**Computed density of states near the Fermi level and substitution energy for a set of magnesium-doped crystals**

For each of 16 magnesium-doped crystals, the workflow calculated the density of states near the Fermi level and substitution energy with PBE, using VASP. The results are collected in the following table.

| crystal | crystal structure | defect | DOS within 0.4 eV of the Fermi level (states/eV per atom) | substitution energy (eV) |
|---|---|---|---|---|
| Al2In6AsN7 | Cm | Mg-doped, cell of 32 atoms | 0.04 | -1.5 |
| Al2Ga2AsN3 | P3m1 | Mg-doped, cell of 32 atoms | 0.08 | -0.4 |
| Ba2TiNbO6 | P4/mmm | Mg-doped, cell of 40 atoms | 0.13 | 0.5 |
| GaIn2SbAs2 | P3m1 | Mg-doped, cell of 24 atoms | 0.13 | -0.4 |
| In3Sb2P | P3m1 | Mg-doped, cell of 24 atoms | 0.16 | -0.1 |
| Ga4In2Sb5P | Pm | Mg-doped, cell of 24 atoms | 0.16 | 0.0 |
| AgSbTe2 | R-3m | Mg-doped, cell of 28 atoms | 0.23 | -1.1 |
| ZrHfTi2Si8 | Cm | Mg-doped, cell of 24 atoms | 0.26 | 2.6 |
| AlAg6Bi | Pmm2 | Mg-doped, cell of 32 atoms | 0.28 | -0.5 |
| Cu5Au2Pd | P4/mmm | Mg-doped, cell of 32 atoms | 0.29 | -0.7 |
| ZnAgPt2 | P4/mmm | Mg-doped, cell of 32 atoms | 0.34 | -2.0 |
| LiPt2 | cubic Laves | Mg-doped, cell of 24 atoms | 0.36 | -0.7 |
| LiNiO2 | I4_1/amd | Mg-doped, cell of 32 atoms | 0.37 | -1.6 |
| ScNb3Re2 | Imm2 | Mg-doped, cell of 36 atoms | 0.58 | 1.1 |
| InCoCuSb | Pmn2_1 | Mg-doped, cell of 32 atoms | 0.62 | 0.0 |
| ScIr2 | cubic Laves | Mg-doped, cell of 24 atoms | 0.79 | 1.5 |

The density of states near the Fermi level gives little indication of the substitution energy here, since the two do not follow each other in any clear way.